### Crystals of space group P-6m2 compared by minimum optical phonon frequency and formation energy

Below are minimum optical phonon frequency and formation energy for 19 crystals of space group P-6m2. All values come from PET-MAD-S 1.6+D3(BJ) calculations run in UPET.

```
crystal,min. optical phonon at Γ (cm⁻¹),formation energy (eV/atom)
MoTeSe,21.3,-0.51
Y5AlAs6,35.8,-1.31
InS,21.9,-0.76
AlBN2,-157.3,-0.56
Ga2TeSe,16.7,-0.54
LaBe2N2Cl,-84.2,-1.00
WSeS,10.5,-0.81
GaInTeSe,18.0,-0.56
Y5AlP6,43.4,-1.35
MoSeS,13.7,-0.90
B4PN3,-494.9,-0.33
InTe,18.0,-0.47
WMoTe4,14.6,-0.20
MgZnAsF,-117.9,-1.42
Al2PN,-318.6,-0.02
MgZnSe2,-96.9,-1.02
GaTlTeSe,15.6,-0.36
GaSe,18.3,-0.69
Y4As2Te3,-55.3,-1.18
```

Knowing the formation energy of a crystal in this table says little about its minimum optical phonon frequency. Al2PN and MgZnAsF mark the two ends of the range in formation energy, with −0.02 eV/atom and −1.42 eV/atom. Any negative value among the phonon frequencies marks an imaginary mode, which indicates that the structure is not stable in this arrangement.